## Minimum optical phonon frequency and bulk modulus of crystals that contain niobium

For 7 crystals that contain niobium I calculated the minimum optical phonon frequency and bulk modulus with SevenNet-0, running the calculations in SevenNet. The table lists the results.

\begin{tabular}{lrr}
\hline
crystal & min. optical phonon at Γ (cm⁻¹) & bulk modulus (GPa) \\
\hline
NbAsP (Cm) & 44.8 & 119 \\
Ba3ZrNb2O9 (Cmmm) & 71.3 & 155 \\
TaNbN (P4/nmm) & 51.5 & 168 \\
Nb3Co8 (C2/m) & 70.0 & 199 \\
NbAlCo2 (P4/mmm) & 84.7 & 223 \\
TaNbN (P3m1) & 123.5 & 257 \\
TaNbW2 (F-43m) & 87.5 & 275 \\
\hline
\end{tabular}

On the whole, a higher minimum optical phonon frequency goes with a higher bulk modulus in this table. Compare Ba3ZrNb2O9 with TaNbN (P4/nmm). With 71.3 cm⁻¹ against 51.5 cm⁻¹, Ba3ZrNb2O9 has a higher minimum optical phonon frequency, yet its bulk modulus of 155 GPa is lower than the 168 GPa of TaNbN (P4/nmm).

Of the crystals in the table, 3 contain tantalum. Their mean bulk modulus is 233 GPa, while the others average 174 GPa. I find the highest bulk modulus for TaNbW2 (275 GPa) and the lowest bulk modulus for NbAsP (119 GPa).